The table lists the mean nearest-neighbour distance, longitudinal speed of sound, Young's modulus and elastic constant C11 of 10 crystals that contain calcium, calculated with PET-OMAD-S in UPET.

```json
[
  {"crystal": "CaCd2P2", "structure": "P-3m1", "mean nearest-neighbour distance (Å)": 2.67, "longitudinal speed of sound (km/s)": 4.637, "Young's modulus (GPa)": 87.78, "C11 (GPa)": 123.1},
  {"crystal": "Ca2SbI", "structure": "R-3m", "mean nearest-neighbour distance (Å)": 3.14, "longitudinal speed of sound (km/s)": 3.406, "Young's modulus (GPa)": 39.24, "C11 (GPa)": 54.2},
  {"crystal": "CaRh2Ge2", "structure": "I4/mmm", "mean nearest-neighbour distance (Å)": 2.58, "longitudinal speed of sound (km/s)": 4.916, "Young's modulus (GPa)": 136.05, "C11 (GPa)": 177.0},
  {"crystal": "CaLiAlAg", "structure": "F-43m", "mean nearest-neighbour distance (Å)": 2.93, "longitudinal speed of sound (km/s)": 3.940, "Young's modulus (GPa)": 31.24, "C11 (GPa)": 54.6},
  {"crystal": "CaRh2P2", "structure": "I4/mmm", "mean nearest-neighbour distance (Å)": 2.45, "longitudinal speed of sound (km/s)": 6.006, "Young's modulus (GPa)": 193.45, "C11 (GPa)": 225.4},
  {"crystal": "CaGaGeH", "structure": "P3m1", "mean nearest-neighbour distance (Å)": 2.08, "longitudinal speed of sound (km/s)": 4.680, "Young's modulus (GPa)": 83.13, "C11 (GPa)": 130.9},
  {"crystal": "CaPd2Ge2", "structure": "I4/mmm", "mean nearest-neighbour distance (Å)": 2.64, "longitudinal speed of sound (km/s)": 4.263, "Young's modulus (GPa)": 79.10, "C11 (GPa)": 138.6},
  {"crystal": "CaMoSe4", "structure": "I4_1/a", "mean nearest-neighbour distance (Å)": 2.43, "longitudinal speed of sound (km/s)": 3.316, "Young's modulus (GPa)": 30.42, "C11 (GPa)": 58.9},
  {"crystal": "CaPbS2", "structure": "P4/mmm", "mean nearest-neighbour distance (Å)": 2.89, "longitudinal speed of sound (km/s)": 4.292, "Young's modulus (GPa)": 79.18, "C11 (GPa)": 96.9},
  {"crystal": "CaZrBi2", "structure": "R-3m", "mean nearest-neighbour distance (Å)": 3.03, "longitudinal speed of sound (km/s)": 3.344, "Young's modulus (GPa)": 65.86, "C11 (GPa)": 85.5}
]
```

A higher Young's modulus tends to go with a higher longitudinal speed of sound. CaZrBi2 and CaLiAlAg go against this tendency: CaZrBi2 has the higher Young's modulus (65.86 GPa against 31.24 GPa), yet its longitudinal speed of sound is lower (3.344 km/s against 3.940 km/s). CaRh2P2 has the highest longitudinal speed of sound in the table, 6.006 km/s, and CaMoSe4 the lowest, 3.316 km/s.